### Worked example: elastic constant C12, estimated Vickers hardness and transverse speed of sound for crystals of space group P-43m that contain phosphorus

The elastic constant C12, estimated Vickers hardness and transverse speed of sound of 12 crystals of space group P-43m that contain phosphorus are given below. These values come from calculations with MACE-MPA-0 in MACE 0.3.16. One column is not a calculated result. The mean atomic mass follows from the formula of each crystal.

```
crystal	C12 (GPa)	estimated Vickers hardness (GPa)	mean atomic mass (u)	transverse speed of sound (km/s)
B4PN3	178.51	15.52	15	5.7
Al4PN3	125.16	10.71	23	4.9
AlB3P4	89.08	8.24	23	4.4
GaB3P4	94.71	9.46	28	4.2
Al4As3P	72.08	5.79	45	3.4
InB3P4	92.76	6.48	34	3.4
Al4Sb3P	45.06	4.35	63	2.7
In4PN3	92.73	5.63	67	2.5
Ga4Sb3P	42.06	4.23	84	2.3
In4SbP3	48.83	3.51	84	2.2
In4As3P	48.02	3.40	89	2.1
In4Sb3P	37.27	2.70	107	1.8
```

The estimated Vickers hardness and the elastic constant C12 go roughly hand in hand here. A higher estimated Vickers hardness generally comes with a higher elastic constant C12. An example against the trend is Al4Sb3P compared with In4SbP3. With 4.35 GPa against 3.51 GPa, Al4Sb3P has the higher estimated Vickers hardness. Its elastic constant C12, however, is lower: 45.06 GPa against 48.83 GPa.